**Crystals with the zinc-blende structure that contain carbon: band gaps**

The table lists the band gaps of 7 crystals with the zinc-blende structure that contain carbon, calculated with LDA in Elk 10.4.9. The crystal structures were relaxed with PBEsol before these calculations. No calculation is needed for the mean atomic mass, since the formula determines it.

```json
[
  {"crystal": "GeC", "band gap (eV)": 1.6, "mean atomic mass (u)": 42.3},
  {"crystal": "SiC", "band gap (eV)": 1.3, "mean atomic mass (u)": 20.0},
  {"crystal": "ZrC", "band gap (eV)": 0.4, "mean atomic mass (u)": 51.6},
  {"crystal": "TiC", "band gap (eV)": 0.3, "mean atomic mass (u)": 29.9},
  {"crystal": "HfC", "band gap (eV)": 0.2, "mean atomic mass (u)": 95.3},
  {"crystal": "TaC", "band gap (eV)": 0.0, "mean atomic mass (u)": 96.5},
  {"crystal": "NbC", "band gap (eV)": 0.0, "mean atomic mass (u)": 52.5}
]
```

Replacing one element down its group does not move the band gap consistently: TiC 0.3 eV, ZrC 0.4 eV, HfC 0.2 eV. Crystals with a higher mean atomic mass mostly have a smaller band gap. GeC and SiC run counter to this tendency. The mean atomic mass of GeC (42.3 u) exceeds that of SiC (20.0 u), whereas the band gap of GeC (1.6 eV) is larger than that of SiC (1.3 eV).